**Calculated maximum atomic spin moment and density of states near the Fermi level for crystals of four elements**

For 7 crystals of four elements, the table gives the maximum atomic spin moment and density of states near the Fermi level as calculated with vdW-DF2 using SIESTA 5.4.2. Before these calculations, the structures had been relaxed with PBE. The column of mean atomic mass is taken from the formula of each crystal.

| crystal | structure | max. spin moment of an atom (μB) | DOS within 0.2 eV of the Fermi level (states/eV per atom) | mean atomic mass (u) |
|---|---|---|---|---|
| NaLiMn2S4 | Pmm2 | 3.9 | 0.4 | 34 |
| KTiSeO | Pmm2 | 0.9 | 0.4 | 45 |
| RbTiSeO | Pmm2 | 0.9 | 0.4 | 57 |
| CsTiSeO | Pmm2 | 0.9 | 0.4 | 69 |
| Al3CoPtRh | P4mm | 0.7 | 0.4 | 73 |
| Al3CoPtRu | P4mm | 0.4 | 0.3 | 73 |
| CoPdRu2Si2 | P-6m2 | 0.0 | 1.0 | 71 |

The largest maximum atomic spin moment is found for NaLiMn2S4 and the smallest for CoPdRu2Si2, with 3.9 μB and 0.0 μB. Crystals with a larger maximum atomic spin moment tend to have a lower mean atomic mass, though not in every case. Compared with CoPdRu2Si2, Al3CoPtRh has the larger maximum atomic spin moment (0.7 μB against 0.0 μB) and still the higher mean atomic mass (73 u against 71 u).